We now look at 8 crystals of space group I4/mmm that contain nickel. Their density of states near the Fermi level and Fermi velocity, as given below, come from PBE calculations carried out in FLEUR. We take the crystal structures as relaxed earlier with PBEsol. We should keep in mind that the mean atomic mass comes from the formula alone, not from the calculations.

```
crystal,mean atomic mass (u),DOS within 0.2 eV of the Fermi level (states/eV per atom),mean Fermi velocity (×10⁵ m/s)
VNi3,57,0.664,2.73
Fe2CoNi,57,1.057,2.82
Ni2Pt,104,1.520,2.93
NbNi3,67,0.417,4.03
TaNi3,89,0.373,4.38
Ni2Si,48,0.404,6.51
Be3Ni,21,0.250,6.74
Al2Ni,38,0.273,7.65
```

Ni2Pt has the highest density of states near the Fermi level of the table, 1.520 states/eV per atom. At the other end is Be3Ni, with 0.250 states/eV per atom. There is a general tendency for the density of states near the Fermi level to be lower in crystals whose Fermi velocity is higher. Not every pair follows this. Although Ni2Pt has a higher Fermi velocity than VNi3 (2.93 ×10⁵ m/s against 2.73 ×10⁵ m/s), its density of states near the Fermi level is higher (1.520 states/eV per atom against 0.664 states/eV per atom). Consider VNi3 0.664 states/eV per atom, NbNi3 0.417 states/eV per atom, TaNi3 0.373 states/eV per atom. Here a single element is replaced by the one below it in the same group, and each time the density of states near the Fermi level decreases.